# Minimum direct gap and ionisation energy of sheets that contain tellurium

Below are minimum direct gap and ionisation energy of 11 sheets that contain tellurium. We calculated them with CP2K at the rev-vdW-DF2 level.

```
crystal,form,minimum direct gap (eV),ionisation energy (eV)
MoTe2,2 layers,1.0,4.93
Ge2TeSe,single layer,0.8,4.36
Pb2TeSe,single layer,1.0,4.48
GeTe,single layer,1.0,4.37
WTeS,2 layers,1.5,5.82
WTe2,"turned 180°, Te over a hollow",1.0,4.80
Bi2TeSe2,3 layers,0.5,5.89
BiSbTe3,3 layers,0.4,5.08
Sn2TeSe,single layer,0.6,4.21
MoTeSe,single layer,1.2,5.08
SnSb2Te4,single layer,0.8,4.98
```

The table shows no clear link between minimum direct gap and ionisation energy. The ionisation energy ranges from 4.21 eV for Sn2TeSe to 5.89 eV for Bi2TeSe2.